Calculated maximum gap near the Fermi level, distance to the site's neighbours, substitution energy and change in volume per atom of point defects in crystals that contain antimony

A table of 7 point defects in crystals that contain antimony is given below, with the maximum gap near the Fermi level, distance to the site's neighbours, substitution energy and change in volume per atom of each. These quantities were computed with PBEsol, and VASP 6.6.1 was used for the calculations.

```
crystal     crystal structure                                                               defect  max. gap near the Fermi level (eV)  mean distance to neighbours (Å)  substitution energy (eV)  change in volume (%)
AlGa2SbAs2             Pmn2_1                                            P-doped, cell of 24 atoms                                0.42                             2.41                    -0.574                 -2.91
RbMnSb                 P4/nmm  Zn-doped, −1.5% biaxial strain in the (001) plane, cell of 24 atoms                                0.33                             2.74                    -0.350                 -0.11
K3SbSe4                   R3c                                            S-doped, cell of 32 atoms                                1.42                             2.35                    -0.111                 -0.53
KSb                    P2_1/c                                           Rb-doped, cell of 32 atoms                                0.67                             3.78                     0.032                  0.78
Ca3SbN                  Pm-3m                                            S-doped, cell of 35 atoms                                0.48                             3.39                     0.061                 -1.20
InAlSb2                 I-42d                                           Sn-doped, cell of 32 atoms                                0.46                             2.71                     0.787                  0.02
Y2CoAgSb2                 R3m                                           Mg-doped, cell of 24 atoms                                0.26                             2.91                     1.555                  1.06
```

A higher substitution energy mostly goes with a larger change in volume per atom in this table, but not in every case. An exception to this tendency is formed by S-doped Ca3SbN and Zn-doped RbMnSb. The substitution energy of S-doped Ca3SbN is higher (0.061 eV against -0.350 eV), yet its change in volume per atom (-1.20 %) is smaller than that of Zn-doped RbMnSb (-0.11 %). The smallest change in volume per atom in this set, -2.91 %, belongs to P-doped AlGa2SbAs2, and the largest change in volume per atom, 1.06 %, belongs to Mg-doped Y2CoAgSb2. Here the defects carry no charge. Atoms are taken from or given to the pure elements when the energies are calculated.